Calculations with PBE, carried out in CP2K 2026.2, give the band gaps of the 8 crystals of space group I4/mmm that contain oxygen listed below. Before these calculations, all structures were relaxed with LDA. Unlike the other columns, the mean atomic mass is not calculated but follows directly from the formula.

```
crystal,mean atomic mass (u),band gap (eV)
Sr2CuO4,43.25,0.0
Na4Br2O,38.25,2.2
V2O5,25.98,0.0
SrCaTi4Pb2O12,46.28,1.9
Bi2SeO2,105.79,0.6
Ba3Fe2O6,56.33,0.0
Sr2MnO4,42.02,0.8
Nb2O5,37.97,1.1
```

For Na4Br2O, the mean atomic mass is 38.25 u and the band gap is 2.2 eV. For Nb2O5, the mean atomic mass is nearly the same at 37.97 u, while the band gap is clearly different at 1.1 eV. Comparing mean atomic mass with band gap across the table reveals no clear pattern.